**Comparing Debye temperature, bulk modulus and volume per atom across crystals of space group Amm2**

Below are 13 crystals of space group Amm2. Their Debye temperature, bulk modulus and volume per atom come from calculations with PET-OMAD-S in UPET.

```
crystal       elastic Debye temperature (K)  bulk modulus (GPa)  volume per atom (Å³)
Sr3Ca3Zn2Au2                         176.14                  31                  29.5
Sc3CuAu2Si3                          388.02                 120                  16.3
Ca4InAuN2                            274.38                  53                  20.3
TaNbB2                               601.19                 247                  11.2
Mg4TeSe2S                            215.25                  44                  26.8
Nb6B3C                               618.27                 230                  12.2
Zr3Ru2WSi3                           444.32                 185                  15.8
ZrTi2WN2                             540.50                 222                  12.8
Ca2GaSb                              259.97                  41                  26.9
Y3Mg3Ag2Hg                           211.34                  54                  22.8
Y3Mg3CuAg2                           236.02                  54                  21.9
ZnAl4Ag2Pd                           264.38                  99                  15.6
La2InSi                              208.46                  61                  28.2
```

The volume per atom and the Debye temperature tend to move in opposite directions. A crystal with a larger volume per atom usually has a lower Debye temperature. The trend does not hold for Sc3CuAu2Si3 and ZnAl4Ag2Pd. Sc3CuAu2Si3 has a volume per atom of 16.3 Å³ and ZnAl4Ag2Pd one of 15.6 Å³. Still, the Debye temperature of Sc3CuAu2Si3 is higher: 388.02 K against 264.38 K. The Debye temperature is highest for Nb6B3C, at 618.27 K. It is lowest for Sr3Ca3Zn2Au2, at 176.14 K.

Calculations of this kind do not tell us if each crystal can be made. Some of these crystals are only known on paper.